Results for crystals of four elements: elastic constant C44 and mean nearest-neighbour distance

Using SevenNet at the SevenNet-l3i5 level, we calculated the elastic constant C44 and mean nearest-neighbour distance of 8 crystals of four elements. The results are tabulated below.

```
crystal,C44 (GPa),mean nearest-neighbour distance (Å)
MgZnCdSe3 (P3m1),14.6,2.562
Ca2TaAlO6 (P4/mmm),79.8,2.053
Ti2SnPb3O9 (P-3m1),71.2,2.111
La2TiZnO6 (Fm-3m),50.6,2.116
Ba2RuPbO6 (P4/mmm),56.8,2.224
MgZn3Se2S2 (R3m),17.1,2.414
ZrHfPb2O6 (P4/mmm),62.2,2.255
Mg2ZrHfSi2 (P-3m1),45.2,2.737
```

In terms of elastic constant C44, the extremes are Ca2TaAlO6 (79.8 GPa) and MgZnCdSe3 (14.6 GPa). The elastic constant C44 and the mean nearest-neighbour distance broadly move in opposite directions: crystals with a higher elastic constant C44 mostly show a smaller mean nearest-neighbour distance.

ZrHfPb2O6 and La2TiZnO6 go against this tendency. ZrHfPb2O6 has the higher elastic constant C44 (62.2 GPa against 50.6 GPa), yet its mean nearest-neighbour distance is larger (2.255 Å against 2.116 Å). The 5 crystals that contain oxygen have a mean elastic constant C44 of 64.1 GPa, compared with 25.6 GPa for the rest.